## Point defects in crystals that contain tellurium: substitution energy, change in volume per atom and distance to the site's neighbours

This table covers 9 point defects in crystals that contain tellurium. Its columns give the substitution energy, change in volume per atom and distance to the site's neighbours, computed with LDA using CP2K.

```
crystal	crystal structure	defect	substitution energy (eV)	change in volume (%)	mean distance to neighbours (Å)
GeSb2Te2S2	R3m	Cu-doped, cell of 28 atoms	0.9	-2.2	2.681
Sn3Te2Se	P-3m1	As-doped, cell of 24 atoms	0.7	-1.1	2.892
Mo2TeSeS2	P3m1	N-doped, cell of 36 atoms	0.8	-1.0	1.977
InSbTe2S	R3m	Se-doped, cell of 35 atoms	-0.1	-1.0	2.764
Sn3TeSe2	P-3m1	Sb-doped, cell of 24 atoms	0.7	-0.9	3.016
Sb2Te2Se	R-3m	As-doped, cell of 65 atoms	0.9	-0.4	2.903
TeSe	P3_221	I-doped, +1.6% biaxial strain in the (0001) plane, cell of 24 atoms	0.2	1.2	3.061
RbMo3Te3	P6_3/m	Cs-doped, cell of 28 atoms	-0.1	1.8	3.696
ZnTe	wurtzite	Bi-doped, cell of 36 atoms	2.6	3.2	3.002
```

The change in volume per atom and the distance to the site's neighbours tend to move together. A larger change in volume per atom usually comes with a larger distance to the site's neighbours. There can be exceptions. Bi-doped ZnTe and I-doped TeSe break the pattern. The change in volume per atom of Bi-doped ZnTe is larger: 3.2 % against 1.2 %. But its distance to the site's neighbours is smaller: 3.002 Å against 3.061 Å.

Now split the table. 3 crystals contain sulfur. Their mean distance to the site's neighbours is 2.474 Å. The others average 3.095 Å. Cs-doped RbMo3Te3 has the largest distance to the site's neighbours here, 3.696 Å. N-doped Mo2TeSeS2 has the smallest, 1.977 Å.